Calculated ionisation energy and minimum direct gap for films that contain indium

For 10 films that contain indium we calculated the ionisation energy and minimum direct gap with vdW-DF-cx in SIESTA, and the results are gathered in the table below. Before these calculations, all structures were relaxed with PBE.

```
crystal          crystal structure                     film  ionisation energy (eV)  minimum direct gap (eV)
GaIn3Sb4(010)                   Cm                    6.9 Å                    4.56                    0.516
In3SbAsP(100)                 Imm2                    6.6 Å                    4.61                    0.647
InCuO2(11-20)                 R-3m                    8.4 Å                    4.64                    0.225
Ga3InN4(10-10)                   –  11 Å, In at the surface                    4.72                    0.427
Al4InSb5(100)                 Imm2                    8.9 Å                    4.75                    0.888
Al3In2N5(11-20)                  –   8 Å, In at the surface                    4.92                    1.105
Ga2InAs3(11-20)               P3m1                    8.3 Å                    4.96                    1.056
GaInN2(11-20)                  R3m                   10.2 Å                    5.24                    0.695
In4SeS5(100)                    C2                    9.7 Å                    5.95                    0.881
ScAl2InO6(001)              P2_1/c                    7.7 Å                    6.01                    1.268
```

- Crystals with a higher ionisation energy mostly have a larger minimum direct gap as well, although the trend is not strict.
- In4SeS5(100) and Al3In2N5(11-20) break the pattern: In4SeS5(100) has the higher ionisation energy of the two (5.95 eV versus 4.92 eV), and still its minimum direct gap (0.881 eV) is smaller than that of Al3In2N5(11-20) (1.105 eV).
- The same happens with InCuO2(11-20) and GaIn3Sb4(010): although the ionisation energy of InCuO2(11-20) is higher (4.64 eV compared with 4.56 eV), the minimum direct gap of InCuO2(11-20) is smaller, at 0.225 eV against 0.516 eV for GaIn3Sb4(010).